Mean nearest-neighbour distance, formation energy and density in a set of crystals that contain vanadium

For this part of the report we calculated the mean nearest-neighbour distance, formation energy and density of 11 crystals that contain vanadium using PBE+D3(BJ) in VASP, and the results are collected in the table. The mean atomic mass in the table is not a calculated result, since it follows directly from the formula.

\begin{tabular}{lrrrrr}
\hline
crystal & structure & mean nearest-neighbour distance (Å) & mean atomic mass (u) & formation energy (eV/atom) & density (g/cm³) \\
\hline
VWMo2Te8 & Pm & 2.71 & 120.6 & -0.23 & 8.396 \\
VBiSe4 & P-6m2 & 2.71 & 96.0 & -0.23 & 6.933 \\
VW3Te6Se2 & Pm & 2.63 & 127.2 & -0.24 & 9.105 \\
VSnSe4 & P2/m & 2.54 & 80.9 & -0.45 & 6.000 \\
VSbCl & P3m1 & 2.51 & 69.4 & -0.45 & 5.623 \\
VSe2 & CdI2 type & 2.47 & 69.6 & -0.69 & 6.157 \\
ZrV3Te2Se6 & Pm & 2.54 & 81.1 & -0.72 & 6.297 \\
V2W2Se3S5 & P3m1 & 2.42 & 72.2 & -0.85 & 6.688 \\
HfVW2S8 & Pmm2 & 2.40 & 71.1 & -1.01 & 6.549 \\
HfVS4 & P-6m2 & 2.46 & 59.6 & -1.16 & 5.227 \\
VSbF8 & C2/m & 1.91 & 32.5 & -2.41 & 3.954 \\
\hline
\end{tabular}

Crystals with a higher formation energy mostly also have a larger mean nearest-neighbour distance. This does not hold for VSbCl and ZrV3Te2Se6, though: the formation energy of VSbCl is higher (-0.45 eV/atom compared with -0.72 eV/atom), yet its mean nearest-neighbour distance is smaller than that of ZrV3Te2Se6 (2.51 Å compared with 2.54 Å).